Distance to the site's neighbours, change in volume per atom and density of states near the Fermi level in point defects in crystals that contain silicon

The table below lists 11 point defects in crystals that contain silicon. For each crystal it gives the distance to the site's neighbours, change in volume per atom and density of states near the Fermi level. All values were calculated with PBE in VASP.

```
crystal     crystal structure                      defect  mean distance to neighbours (Å)  change in volume (%)  DOS within 0.4 eV of the Fermi level (states/eV per atom)
Si5GeSnC5                P3m1                        5% B                            2.050                 0.719                                                      0.126
YNi2Si2                I4/mmm                      25% Cu                            2.363                 1.211                                                      0.508
CoSi2                fluorite                      25% Ge                            2.380                 4.304                                                      0.407
FeNiSi4                  R-3m  Cr-doped, cell of 24 atoms                            2.410                 1.202                                                      0.407
Si5Ge2C                   R3m  As-doped, cell of 32 atoms                            2.420                 0.248                                                      0.114
Co3Ni2Si10               Immm  Al-doped, cell of 30 atoms                            2.507                 3.768                                                      0.269
CaAlSi                  P-6m2  Sn-doped, cell of 24 atoms                            2.578                 2.406                                                      0.359
TiSi                     Pnma                      25% Ta                            2.653                 0.569                                                      0.454
NiPt3Si4                   Pm                    16.7% Ga                            2.659                 1.492                                                      0.363
NbSi2                  P6_222                    16.7% As                            2.894                 1.911                                                      0.317
La3Si2                 P4/mbm  Sr-doped, cell of 30 atoms                            3.277                 0.514                                                      0.979
```

The change in volume per atom is largest for CoSi2 with 25% Ge. Its value is 4.304 %. The change in volume per atom is smallest for As-doped Si5Ge2C. Its value is 0.248 %. Does the distance to the site's neighbours depend on the change in volume per atom here? The table gives no clear sign of it.